This table collects calculated density and formation energy for 16 crystals of three elements. The method throughout is PBE, and the program is VASP.

```
crystal   structure  density (g/cm³)  formation energy (eV/atom)
Au10SnBi         C2             16.4                     −0.0041
HfNbC2         C2/c             10.4                     −0.8333
Al7CoW4        Imm2              9.1                     −0.0068
InCo4P        P-6m2              8.6                      0.1547
TaVSi2         Cmmm              8.2                     −0.2441
In2AgGe2   I4_1/amd              6.7                      0.1712
Nb4C4N           Cm              6.7                     −0.3048
Zr2TiN3        P2/m              6.6                     −1.7022
LaCrO3         R-3c              6.6                     −2.7877
Sn4TeSe3      Pm-3m              6.0                     −0.3687
Ge7Se5S2       R-3m              5.2                     −0.2059
Ga3InAs4       P3m1              5.1                     −0.2889
CrWO6          Pmma              4.7                     −1.7697
ZrWS8          P422              4.6                     −0.5098
LiHgC12      P6/mmm              3.1                     −0.1151
Si5GeP8          Cc              2.6                      0.0092
```

Of the crystals listed, Au10SnBi has the highest density, at 16.4 g/cm³, and Si5GeP8 has the lowest density, at 2.6 g/cm³. For these crystals the density and the formation energy appear unrelated, at least in any way that is clear from the table.